Lattice parameter a and density of crystals of space group P-4m2 that contain tungsten

For 8 crystals of space group P-4m2 that contain tungsten we have calculated the lattice parameter a and density with EAM, using LAMMPS, and the results are collected in the following table. Only the mean atomic mass stands apart from the calculated values, because it is determined by the formula.

| crystal | mean atomic mass (u) | a (Å) | density (g/cm³) |
|---|---|---|---|
| FeCo3Cu3W | 75.89 | 3.5747 | 10.5 |
| Co3Ni3PtW | 91.47 | 3.6485 | 12.9 |
| Co3Pd3PtW | 109.37 | 3.7767 | 13.3 |
| W7Mo | 172.85 | 5.1132 | 17.3 |
| TaPt2W5 | 186.29 | 5.1296 | 18.5 |
| TaW7 | 183.48 | 5.1356 | 18.1 |
| TiW7 | 166.84 | 5.1419 | 16.5 |
| Ta5Pt2W | 184.84 | 5.2012 | 17.3 |

In most cases, a crystal with a higher mean atomic mass also has a larger lattice parameter a, though this should be read as a tendency rather than a strict rule. TaPt2W5 is one case that doesn't fit. Its mean atomic mass of 186.29 u is higher than the 166.84 u of TiW7. Its lattice parameter a of 5.1296 Å is smaller than the 5.1419 Å of TiW7. The lattice parameter a ranges from 3.5747 Å for FeCo3Cu3W up to 5.2012 Å for Ta5Pt2W. Splitting the table into the 3 crystals that contain cobalt and those that do not, we find mean values of the lattice parameter a of 3.6666 Å and 5.1443 Å respectively.